Here 11 crystals that contain barium are set out with their density of states at the Fermi level and net spin moment per atom. None of these figures is measured: each was computed with PBE in the unnamed code.

| crystal | structure | DOS at the Fermi level (states/eV per atom) | net moment per atom (μB) |
|---|---|---|---|
| BaMnPbAs | Imm2 | 0.525 | 0.00 |
| BaMnPbBi | Imm2 | 0.681 | 0.01 |
| BaMnPbSb | Imm2 | 0.668 | 0.01 |
| Ba2TiRuO6 | P4/mmm | 0.369 | 0.07 |
| BaCaRuO4 | I4mm | 0.511 | 0.12 |
| Ba2TiRuO6 | Fm-3m | 0.230 | 0.20 |
| Ba2HfMnO6 | P4/mmm | 0.124 | 0.30 |
| Ba2TiMnO6 | P4/mmm | 0.086 | 0.30 |
| Ba2MnSnO6 | P4/mmm | 0.148 | 0.30 |
| Ba2ZrMnO6 | P4/mmm | 0.125 | 0.30 |
| BaCaMn2O6 | P4/mmm | 0.188 | 0.60 |

Looking down the net spin moment per atom column, the values run from 0.00 μB for BaMnPbAs up to 0.60 μB for BaCaMn2O6. As a general tendency, where the density of states at the Fermi level is higher, the net spin moment per atom is smaller. Compare BaCaMn2O6 with Ba2HfMnO6. The density of states at the Fermi level of BaCaMn2O6 is higher (0.188 states/eV per atom against 0.124 states/eV per atom), while its net spin moment per atom is larger (0.60 μB against 0.30 μB). If we group together the 3 crystals that contain lead, their net spin moments per atom average 0.01 μB. The other crystals average 0.27 μB.

It should be borne in mind that such calculations cannot tell us whether every one of these crystals can be made. Some exist only on paper.